Here are the surface energy and mean nearest-neighbour distance I got for 8 films that contain bromine. All values were calculated in MACE with MACE-MPA-0+D3(BJ).

```
crystal            crystal structure    film  surface energy (J/m²)  mean nearest-neighbour distance (Å)
Cs3I2Br(100)                    Cmmm   6.3 Å                   0.23                               3.7752
K2BrCl(11-20)                   R-3m   9.0 Å                   0.39                               3.1210
Cs2ScCoBr6(10-10)              P-3m1  13.1 Å                   0.19                               2.8503
Na5Br2Cl3(100)                  C2/m   4.5 Å                   0.34                               2.7022
PbSbS2Br(100)                   C2/m  13.7 Å                   0.38                               2.6665
CdBiS2Br(100)                   C2/m   6.6 Å                   0.63                               2.6022
CdSbS2Br(010)                   C2/m   7.8 Å                   0.46                               2.5686
BaBiBrO2(100)                   I4mm   8.1 Å                   0.68                               2.4657
```

BaBiBrO2(100) had the highest surface energy in the table (0.68 J/m²), and Cs2ScCoBr6(10-10) had the lowest surface energy (0.19 J/m²). There was a general tendency for a higher surface energy to go with a smaller mean nearest-neighbour distance. K2BrCl(11-20) and Na5Br2Cl3(100) did not fit this. The surface energy of K2BrCl(11-20) was higher (0.39 J/m² against 0.34 J/m²), but its mean nearest-neighbour distance was larger, 3.1210 Å against 2.7022 Å.